Band gap, volume per atom and density of crystals that contain boron

This table covers 14 crystals that contain boron. Their band gap, volume per atom and density were calculated with HSE06 using the unnamed plane-wave code.

| crystal | band gap (eV) | volume per atom (Å³) | density (g/cm³) |
|---|---|---|---|
| B4AsP3 (Cm) | 1.7 | 12.1 | 3.6 |
| GaAg2BSeS3 (P1) | 2.5 | 19.6 | 5.0 |
| BAs (zinc blende) | 1.8 | 13.6 | 5.2 |
| GeB (Iba2) | 0.0 | 13.1 | 5.3 |
| GaAg2BSe3S (P1) | 2.1 | 21.2 | 5.5 |
| Ga3BSb3N (Cm) | 0.0 | 21.7 | 5.7 |
| NbB (Cmcm) | 0.0 | 11.3 | 7.6 |
| Co4BC (Fdd2) | 0.0 | 8.8 | 8.1 |
| MoB (Cmcm) | 0.0 | 10.1 | 8.7 |
| NiPdB (P4/mbm) | 0.0 | 10.2 | 9.5 |
| NiPdB (P4/nbm) | 0.0 | 10.2 | 9.5 |
| Ta3NbB4 (Pm-3m) | 0.0 | 12.0 | 11.7 |
| TaB (rock salt) | 0.0 | 12.0 | 13.3 |
| Pt2B (Pnnm) | 0.0 | 12.9 | 17.1 |

In most cases, a crystal whose density is higher has a smaller band gap. Compared with B4AsP3, GaAg2BSe3S has a higher density, 5.5 g/cm³ against 3.6 g/cm³. Even so, its band gap of 2.1 eV is larger than that of B4AsP3, 1.7 eV.

Similar density does not imply similar band gap: BAs (5.2 g/cm³, 1.8 eV) and GeB (5.3 g/cm³, 0.0 eV) show this. Of the crystals listed, Pt2B has the highest density, 17.1 g/cm³, and B4AsP3 the lowest, 3.6 g/cm³. Averaged over the 3 crystals that contain gallium, the density is 5.4 g/cm³, against 9.1 g/cm³ for the rest.